We calculated the minimum direct gap and formation energy of 17 crystals of space group Cm with PBEsol, using VASP, and collect the values below. The mean atomic mass column is computed from the chemical formula alone.

```
crystal      mean atomic mass (u)  minimum direct gap (eV)  formation energy (eV/atom)
Li7AgO4                     18.37                     2.12                       −1.58
Al2B3P5                     24.13                     0.64                       −0.28
CaVAsO6                     29.10                     2.29                       −2.20
Zn2Al3GaO8                  29.24                     2.28                       −2.36
Sc5AlGaN7                   29.97                     1.04                       −1.66
Al3GaS6                     34.30                     1.74                       −0.97
YSc5GaN7                    34.39                     0.92                       −1.73
Al4As2PN                    37.84                     0.15                       −0.50
Al7As3P4                    38.40                     1.60                       −0.51
Zn5CdO6                     44.61                     0.38                       −1.39
Ta2NbPO10                   46.13                     2.40                       −2.61
GaIn2P3                     65.38                     0.74                       −0.25
AlIn2As3                    80.23                     0.30                       −0.25
Mg5HgTe5S                   82.68                     1.44                       −0.78
Zn4Hg4Se3S5                 91.32                     0.23                       −0.44
NaGaHg2Se3S                 95.36                     0.36                       −0.51
Ta2BiPTe4O4                 98.02                     0.24                       −1.12
```

Crystals with a higher formation energy mostly have a smaller minimum direct gap. An exception appears between GaIn2P3 (formation energy −0.25 eV/atom, minimum direct gap 0.74 eV) and Ta2BiPTe4O4 (formation energy −1.12 eV/atom, minimum direct gap 0.24 eV). The formation energy is higher for GaIn2P3, but its minimum direct gap is larger. Ta2NbPO10 reaches the largest minimum direct gap in the table (2.40 eV), while Al4As2PN has the smallest (0.15 eV).